### Calculated minimum direct gaps of crystals that contain sulfur

Table contents: minimum direct gaps of 7 crystals that contain sulfur, from WC calculations performed with SIESTA. Structural relaxation was performed with PBEsol before the property calculations. Mean atomic masses are derived from the formulae and do not result from the calculations.

<table>
<tr><th>crystal</th><th>structure</th><th>minimum direct gap (eV)</th><th>mean atomic mass (u)</th></tr>
<tr><td>TiCu4S4</td><td>I-42m</td><td>1.78</td><td>47.81</td></tr>
<tr><td>ZnS</td><td>P6_3mc</td><td>2.40</td><td>48.72</td></tr>
<tr><td>Sr3SiS</td><td>P3m1</td><td>0.69</td><td>64.60</td></tr>
<tr><td>ZrHfS4</td><td>P2_1/m</td><td>0.96</td><td>66.33</td></tr>
<tr><td>CdPb5S6</td><td>C2/m</td><td>0.78</td><td>111.73</td></tr>
<tr><td>AgAuS</td><td>Cmcm</td><td>0.50</td><td>112.30</td></tr>
<tr><td>PbS</td><td>rock salt</td><td>0.25</td><td>119.63</td></tr>
</table>

- In most cases the minimum direct gap is smaller where the mean atomic mass is higher.
- Compared with TiCu4S4, ZnS has a higher mean atomic mass (48.72 u against 47.81 u), while its minimum direct gap is larger (2.40 eV against 1.78 eV).
- The minimum direct gap of ZnS, 2.40 eV, is the maximum of the set. The minimum, 0.25 eV, belongs to PbS.